For 19 films with (110) faces, we calculated the mean nearest-neighbour distance, surface energy and work function with PBE, using SIESTA. The results are collected in the table below.

| crystal | crystal structure | film | mean nearest-neighbour distance (Å) | surface energy (J/m²) | work function (eV) |
|---|---|---|---|---|---|
| TiN(110) | rock salt | 6.0 Å | 2.0176 | 2.83 | 3.029 |
| ZrHfN2(110) | P4/mmm | 4.6 Å | 2.2441 | 1.58 | 1.978 |
| Ni2SiGe(110) | Pmm2 | 9.1 Å | 2.3512 | 0.87 | 4.475 |
| Al4Ni3(110) | C2/m | 10.9 Å | 2.3961 | 1.58 | 4.057 |
| WP(110) | I4_1md | 4.5 Å | 2.4391 | 1.83 | 4.707 |
| VNi2(110) | Immm | 10.2 Å | 2.4487 | 2.53 | 4.477 |
| AlNi(110) | CsCl type | 14.2 Å | 2.4791 | 1.74 | 4.545 |
| Zn2NiCu(110) | P4/mmm | 5.8 Å | 2.4841 | 1.84 | 3.933 |
| Cu(110) | fcc | 7.5 Å | 2.5116 | 1.93 | 4.244 |
| CoTe2(110) | Pa-3 | 6.7 Å | 2.5300 | 0.68 | 4.677 |
| NbCoPb(110) | half-Heusler | 10.6 Å | 2.5322 | 1.83 | 3.963 |
| TiRu(110) | CsCl type | 4.4 Å | 2.5352 | 2.51 | 4.007 |
| NiRu(110) | P4/mmm | 16.5 Å | 2.5565 | 2.72 | 4.519 |
| In2Ni3Bi2(110) | C2/m | 7.9 Å | 2.6018 | 0.95 | 3.909 |
| Li2AlAg(110) | F-43m | 8.8 Å | 2.6704 | 0.94 | 3.617 |
| Li7Sn2(110) | Cmmm | 11.9 Å | 2.7153 | 1.07 | 3.367 |
| CrAu4(110) | I4/m | 4.6 Å | 2.7636 | 1.29 | 4.877 |
| Ta(110) | bcc | 13.9 Å | 2.8191 | 2.55 | 4.278 |
| MgAu(110) | CsCl type | 9.2 Å | 2.8310 | 1.04 | 3.674 |

We see no clear connection between the surface energy and the mean nearest-neighbour distance among these crystals.